**Point defects in crystals that contain silicon compared by substitution energy, change in volume per atom and density of states near the Fermi level**

For a first look at point defects in crystals that contain silicon, the table shows the substitution energy, change in volume per atom and density of states near the Fermi level of 9 of them, as calculated with PBEsol in VASP 6.6.1.

<table>
<tr><th>crystal</th><th>crystal structure</th><th>defect</th><th>substitution energy (eV)</th><th>change in volume (%)</th><th>DOS within 0.4 eV of the Fermi level (states/eV per atom)</th></tr>
<tr><td>BaSi2</td><td>P6/mmm</td><td>Sr-doped, cell of 36 atoms</td><td>0.14</td><td>-0.71</td><td>0.5</td></tr>
<tr><td>HfTiSi4</td><td>F222</td><td>Ta-doped, cell of 36 atoms</td><td>-0.09</td><td>-0.93</td><td>0.3</td></tr>
<tr><td>Pt2Si</td><td>P31m</td><td>Ge-doped, cell of 27 atoms</td><td>1.05</td><td>0.79</td><td>0.2</td></tr>
<tr><td>CoNi3Si8</td><td>Pm-3m</td><td>Zn-doped, cell of 24 atoms</td><td>3.21</td><td>3.42</td><td>0.3</td></tr>
<tr><td>Si5C</td><td>I-4m2</td><td>N-doped, cell of 30 atoms</td><td>-0.65</td><td>-0.18</td><td>0.1</td></tr>
<tr><td>LaAu2Si2</td><td>I4/mmm</td><td>Sb-doped, −1% biaxial strain in the (001) plane, cell of 25 atoms</td><td>0.65</td><td>1.81</td><td>0.3</td></tr>
<tr><td>WSi2</td><td>Immm</td><td>In-doped, −0.5% biaxial strain in the (100) plane, cell of 27 atoms</td><td>2.70</td><td>1.30</td><td>0.2</td></tr>
<tr><td>TiTaSi2</td><td>P-6m2</td><td>Ga-doped, cell of 36 atoms</td><td>0.40</td><td>0.39</td><td>0.5</td></tr>
<tr><td>Sc2AlSi2</td><td>P4/mbm</td><td>Cd-doped, cell of 30 atoms</td><td>0.41</td><td>0.98</td><td>0.4</td></tr>
</table>

Of all the crystals in the table, Zn-doped CoNi3Si8 has the largest change in volume per atom, 3.42 %, and Ta-doped HfTiSi4 has the smallest, -0.93 %. There is a tendency here: a larger change in volume per atom usually goes along with a higher substitution energy. The trend is not followed by N-doped Si5C and Sr-doped BaSi2. The change in volume per atom of N-doped Si5C is larger (-0.18 %, against -0.71 % for Sr-doped BaSi2), while the substitution energy of N-doped Si5C, at -0.65 eV, is lower than the 0.14 eV of Sr-doped BaSi2.

We treat every defect as neutral, with energies given for atoms exchanged with the pure elements.